# Table of formation energy and band gap for crystals of space group P2/m that contain chlorine

The workflow computed formation energy and band gap for 9 crystals of space group P2/m that contain chlorine. It used PBE as the method and GPAW as the program. The results are collected in the following table. The mean atomic mass is fixed by the composition. The calculations play no part in it.

```
crystal     mean atomic mass (u)  formation energy (eV/atom)  band gap (eV)
Cs5RbCl6                    80.2                     −1.9615            5.0
ZrPtAs2Cl2                  84.5                     −0.4724            0.0
ZrPtSb2Cl2                 100.1                     −0.4004            0.0
Na4MnNiCl8                  34.9                     −1.4160            0.6
GaCdS2Cl                    56.3                     −0.5488            0.7
K6BrCl5                     41.0                     −1.9745            4.7
ZrPtP2Cl2                   69.9                     −0.4938            0.0
GaHgS2Cl                    74.0                     −0.3584            0.6
ZnGaS2Cl                    46.9                     −0.5421            0.8
```

As a rule, the formation energy is lower in crystals whose band gap is larger. Compare GaHgS2Cl with ZrPtP2Cl2. The band gap is 0.6 eV for GaHgS2Cl and 0.0 eV for ZrPtP2Cl2, so it is larger for GaHgS2Cl. The formation energy is −0.3584 eV/atom for GaHgS2Cl and −0.4938 eV/atom for ZrPtP2Cl2, which is higher for GaHgS2Cl. A further exception concerns ZnGaS2Cl and Na4MnNiCl8. Of the two, ZnGaS2Cl has the larger band gap: 0.8 eV compared with 0.6 eV. Yet the formation energy of ZnGaS2Cl is higher than that of Na4MnNiCl8: −0.5421 eV/atom compared with −1.4160 eV/atom.